Values for maximum gap near the Fermi level, distance to the site's neighbours and change in volume per atom of 7 point defects in crystals that contain magnesium come from PBEsol calculations run in Quantum ESPRESSO.

```
crystal      crystal structure                                           defect  max. gap near the Fermi level (eV)  mean distance to neighbours (Å)  change in volume (%)
MgO                  rock salt                                          3.7% Ga                                3.54                           2.1802                   1.2
MgZnO2                  Pmn2_1  12.5% Al, +2% biaxial strain in the (001) plane                                1.66                           1.8134                   0.5
MgZn2O3                   P3m1                        H-doped, cell of 24 atoms                                1.52                           2.0703                   1.8
Mg2C3                     Pnnm                                          16.7% O                                0.79                           1.9954                   1.2
MgZnCdO3                  P3m1                        F-doped, cell of 24 atoms                                0.69                           2.3327                   2.1
MgZn3Hg2Te6                 Cm                                         8.33% As                                0.31                           2.5271                  -2.2
Mg2Cd4TeSe5               P3m1                       Be-doped, cell of 48 atoms                                0.22                           2.3770                  -1.6
```

Crystals with a larger maximum gap near the Fermi level mostly have a smaller distance to the site's neighbours. One exception is MgO with 3.7% Ga. Its maximum gap near the Fermi level is larger than that of Mg2C3 with 16.7% O (3.54 eV vs 0.79 eV), but its distance to the site's neighbours is larger (2.1802 Å vs 1.9954 Å). The largest distance to the site's neighbours belongs to MgZn3Hg2Te6 with 8.33% As (2.5271 Å) and the smallest to MgZnO2 with 12.5% Al (1.8134 Å).